For 9 crystals with the Heusler structure that contain palladium, we calculated the mean nearest-neighbour distance and elastic constant C11 with PBEsol, using VASP. The results are collected in the table below.

```
crystal  mean nearest-neighbour distance (Å)  C11 (GPa)
AgPd2Bi                                 2.84     142.71
Sc2ZnPd                                 2.85     142.90
YInPd2                                  2.90     150.78
LuInPd2                                 2.87     157.78
ScPd2Sn                                 2.81     159.54
CuPd2Ge                                 2.61     176.92
Ni2PdSn                                 2.60     178.56
LiPd2Si                                 2.54     184.86
HfInPd2                                 2.81     186.13
```

Broadly, where the mean nearest-neighbour distance is larger, the elastic constant C11 is lower. One exception is given by YInPd2 and AgPd2Bi: the mean nearest-neighbour distance is larger for YInPd2 (2.90 Å) than for AgPd2Bi (2.84 Å), while the elastic constant C11 is higher for YInPd2 (150.78 GPa) than for AgPd2Bi (142.71 GPa). Of all the entries, YInPd2 reaches the largest mean nearest-neighbour distance (2.90 Å), while LiPd2Si has the smallest mean nearest-neighbour distance (2.54 Å).